# Computed minimum direct gap and lattice parameter a for a set of crystals of space group R-3m that contain sulfur

The table below lists the minimum direct gap and lattice parameter a of 6 crystals of space group R-3m that contain sulfur, calculated with optB88-vdW in VASP. The mean atomic mass is determined by the formula of each crystal and is therefore independent of the calculations.

```
crystal  mean atomic mass (u)  minimum direct gap (eV)   a (Å)
BS                       21.4                     3.22  3.0648
Bi2S3                   102.8                     0.62  4.0549
NaLuS2                   65.5                     3.21  3.8887
Pb2SeS                  131.4                     0.45  4.3041
Pb2TeS                  143.5                     0.68  4.4329
AlSiS                    29.0                     1.41  3.7224
```

In the majority of cases, the crystals of higher mean atomic mass are those of smaller minimum direct gap. One departure from the trend concerns NaLuS2 and AlSiS. With 65.5 u against 29.0 u, NaLuS2 has the higher mean atomic mass, but its minimum direct gap (3.21 eV) is larger than that of AlSiS (1.41 eV). Among the crystals in the table, BS has the largest minimum direct gap, at 3.22 eV, and Pb2SeS has the smallest minimum direct gap, at 0.45 eV.